Crystals of space group P2_1: density, volume per atom, maximum zone-centre phonon frequency without LO shift and transverse speed of sound

Using UPET 0.3.1 with PET-OMat-S, the density, volume per atom, maximum zone-centre phonon frequency without LO shift and transverse speed of sound were calculated for 15 crystals of space group P2_1, and the results are collected in the table below.

| crystal | density (g/cm³) | volume per atom (Å³) | max. phonon at Γ, no LO shift (cm⁻¹) | transverse speed of sound (km/s) |
|---|---|---|---|---|
| Mg2SiGeN4 | 3.725 | 11.4 | 877.94 | 5.068 |
| ZnTl2Br4 | 5.143 | 36.6 | 206.29 | 0.810 |
| WMoO6 | 5.500 | 14.2 | 956.55 | 3.068 |
| WTeO6 | 6.221 | 13.6 | 972.26 | 4.109 |
| Mn2SiGe | 6.967 | 12.5 | 404.23 | 3.724 |
| Fe2SiGe | 7.486 | 11.8 | 428.13 | 3.797 |
| GaFe2P | 7.493 | 11.8 | 429.46 | 3.370 |
| Co2SbAsSe2 | 7.615 | 17.2 | 283.58 | 3.092 |
| CrCoGe2 | 8.064 | 13.2 | 310.70 | 3.021 |
| Ru2Sb2TeS | 8.074 | 20.7 | 348.43 | 3.029 |
| PdRuSi2 | 8.113 | 13.5 | 376.43 | 3.027 |
| FePdSiGe | 8.119 | 13.4 | 381.72 | 2.600 |
| HfMoO4 | 8.146 | 11.5 | 733.78 | 3.452 |
| CoPtSiGe | 10.676 | 13.8 | 375.26 | 2.116 |
| Re2SiGe | 13.541 | 14.5 | 427.14 | 2.553 |

Looking at the transverse speed of sound, the two ends of the range are Mg2SiGeN4 with 5.068 km/s and ZnTl2Br4 with 0.810 km/s. There is a general tendency for the maximum zone-centre phonon frequency without LO shift and the transverse speed of sound to rise together, so a higher maximum zone-centre phonon frequency without LO shift usually comes with a higher transverse speed of sound. Re2SiGe and Co2SbAsSe2 go against this tendency. Re2SiGe has the higher maximum zone-centre phonon frequency without LO shift of the two (427.14 cm⁻¹ against 283.58 cm⁻¹), but its transverse speed of sound (2.553 km/s) is lower than that of Co2SbAsSe2 (3.092 km/s).